I calculated the Young's modulus and Poisson's ratio of 11 crystals that contain zirconium with PBEsol, using the unnamed code, and collected the results in the following table.

| crystal | Young's modulus (GPa) | Poisson's ratio |
|---|---|---|
| Zr3Si3N8 (P-6) | 83.4 | 0.3883 |
| Zr2TaWN2 (P4mm) | 178.1 | 0.3254 |
| ZrSF2 (P4/mmm) | 111.8 | 0.3034 |
| ZrPdSi (P-62m) | 213.6 | 0.2960 |
| ZrHfN (Pmn2_1) | 245.4 | 0.2872 |
| ZrTiVN3 (Imm2) | 381.1 | 0.2759 |
| MgZrAl2O6 (P4/mmm) | 306.0 | 0.2569 |
| ZrNb2CN2 (Imm2) | 429.9 | 0.2568 |
| Zr2HfN3 (Immm) | 407.5 | 0.2523 |
| ZrAlWC (P-6m2) | 269.5 | 0.2412 |
| ZrTaSi (Ima2) | 287.6 | 0.2279 |

Crystals with a higher Poisson's ratio tended to have a lower Young's modulus. ZrTiVN3 and ZrAlWC went against this. With 0.2759, ZrTiVN3 had a higher Poisson's ratio than ZrAlWC, which had 0.2412. Even so, the Young's modulus of ZrTiVN3, 381.1 GPa, was higher than that of ZrAlWC, 269.5 GPa. Of all the crystals in the table, Zr3Si3N8 had the highest Poisson's ratio (0.3883), and ZrTaSi had the lowest Poisson's ratio (0.2279).